**Elemental crystals: calculated volume per atom and density**

The following values of volume per atom and density were obtained from r2SCAN+rVV10 calculations in the unnamed plane-wave code for 9 elemental crystals.

| crystal | structure | volume per atom (Å³) | density (g/cm³) |
|---|---|---|---|
| Al | hcp | 15.9 | 2.8 |
| C | graphite | 8.7 | 2.3 |
| Ti | hcp | 17.2 | 4.6 |
| Ga | Fmmm | 17.8 | 6.5 |
| Bi | R-3m | 35.5 | 9.8 |
| Ag | fcc | 16.9 | 10.6 |
| Si | I4_1/amd | 15.2 | 3.1 |
| As | R-3m | 21.9 | 5.7 |
| Nb | bcc | 17.9 | 8.6 |

- Among these crystals, the volume per atom of Bi is the largest, at 35.5 Å³. That of C is the smallest, at 8.7 Å³.
- Crystals with a higher density tend to have a larger volume per atom as well.
- The tendency does not hold for every pair. For Ag, the density is higher than for As (10.6 g/cm³ and 5.7 g/cm³), but the volume per atom is smaller (16.9 Å³ and 21.9 Å³).
- The density of a crystal is obtained as the mean atomic mass divided by the volume per atom. In units of u and Å³ the result must be multiplied by 1.6605 to give g/cm³.